**Computed density of states near the Fermi level, maximum shift of a host atom and outward shift of the neighbours of point defects in crystals that contain nitrogen**

The table summarizes the density of states near the Fermi level, maximum shift of a host atom and outward shift of the neighbours computed for 10 point defects in crystals that contain nitrogen, using the r2SCAN method as implemented in VASP.

| crystal | crystal structure | defect | DOS within 0.4 eV of the Fermi level (states/eV per atom) | max. shift of a host atom (Å) | mean outward shift of neighbours (Å) |
|---|---|---|---|---|---|
| ScCu2IN2 | P-6m2 | N vacancy, cell of 23 atoms | 0.46 | 0.53 | 0.366 |
| ZrTi3N4 | Pm-3m | N vacancy (next to 6 Ti), cell of 31 atoms | 0.41 | 0.14 | 0.140 |
| Zr6CN5 | P-3m1 | N vacancy (site 2 of 3), cell of 35 atoms | 0.31 | 0.08 | 0.073 |
| MgHf3N4 | Pm-3m | N vacancy (next to 6 Hf), cell of 31 atoms | 0.18 | 0.04 | 0.043 |
| Zr4N3 | R3m | N vacancy (site 3 of 3), cell of 27 atoms | 0.48 | 0.07 | 0.035 |
| TiTaWN3 | P3m1 | N vacancy (next to 3 Ti and 3 W), cell of 23 atoms | 0.39 | 0.05 | 0.018 |
| ScZr2InN4 | R3m | In-on-Zr antisite (site 1 of 2), cell of 32 atoms | 0.16 | 0.04 | -0.003 |
| HfTaN2 | P-6m2 | N vacancy, cell of 35 atoms | 0.35 | 0.08 | -0.004 |
| MoN | P6_3/mmc | N vacancy, cell of 31 atoms | 0.41 | 0.06 | -0.013 |
| TaWN2 | Pmm2 | N vacancy (next to 4 Ta and 2 W), cell of 31 atoms | 0.32 | 0.02 | -0.018 |

A larger outward shift of the neighbours is generally accompanied by a larger maximum shift of a host atom, although the trend is not strict. One counterexample is found in the N vacancy in MgHf3N4, whose outward shift of the neighbours is larger than that of the N vacancy in HfTaN2 (0.043 Å against -0.004 Å) while its maximum shift of a host atom is smaller (0.04 Å against 0.08 Å). The upper end of the maximum shift of a host atom range is occupied by the N vacancy in ScCu2IN2 (0.53 Å) and the lower end by the N vacancy in TaWN2 (0.02 Å).